# Crystals that contain oxygen: minimum direct gaps

This table gives the minimum direct gaps of 10 crystals that contain oxygen. The figures were calculated, using LDA within Quantum ESPRESSO 7.5. Unlike the other columns, the mean atomic mass is fixed by the formula and was not computed.

| crystal | minimum direct gap (eV) | mean atomic mass (u) |
|---|---|---|
| Mg2TiO4 (spinel) | 4.59 | 22.92 |
| MgZnO2 (P-6m2) | 2.10 | 30.42 |
| Li2MoSnO6 (R-3) | 2.79 | 32.45 |
| ScZnGaO4 (R3m) | 2.53 | 34.87 |
| Ba2MgSO6 (Fm-3m) | 1.77 | 42.70 |
| ScInCu2O4 (C2/m) | 1.36 | 43.86 |
| GaInO3 (R-3) | 2.09 | 46.51 |
| MgCdSn2O4 (Pm) | 1.16 | 54.77 |
| LaTaO4 (Cmc2_1) | 3.31 | 63.98 |
| Hf3SnO8 (P-43m) | 4.09 | 65.18 |

The largest minimum direct gap in the table belongs to Mg2TiO4, at 4.59 eV, and the smallest to MgCdSn2O4, at 1.16 eV. Sorting the crystals by mean atomic mass does not bring any clear order to the minimum direct gap.